The following table covers 10 point defects in crystals that contain indium. The change in volume per atom and distance to the site's neighbours given there were calculated in GPAW with PBEsol.

```
crystal	crystal structure	defect	change in volume (%)	mean distance to neighbours (Å)
In4SbAs3	P-43m	25% Cd	-1.511	2.655
InTe	I4/mcm	Br-doped, cell of 32 atoms	-0.263	2.822
AlInP2	P-4m2	10% Sn	0.039	2.537
InBi	P4/nmm	6.25% Sn	-0.984	3.126
InHgPt	P4_2/mmc	25% Au	1.677	2.828
InAgSe2	I-42d	25% Ge	-0.993	2.538
InCuSe2	P3m1	11.1% Cd, +1% biaxial strain in the (0001) plane	0.087	2.652
InSb	wurtzite	As-doped, cell of 36 atoms	-1.100	2.672
AlIn6As5P2	Cm	8.33% Pb	1.660	2.740
AlGa3In2As6	P3m1	11.1% Si	0.057	2.425
```

Across these crystals, the change in volume per atom and the distance to the site's neighbours vary without any clear relation to each other. The mean change in volume per atom is 0.585 % for the 3 crystals that contain aluminium, against -0.441 % for the rest. At 1.677 %, the change in volume per atom of InHgPt with 25% Au is the largest in the table. That of In4SbAs3 with 25% Cd, at -1.511 %, is the smallest.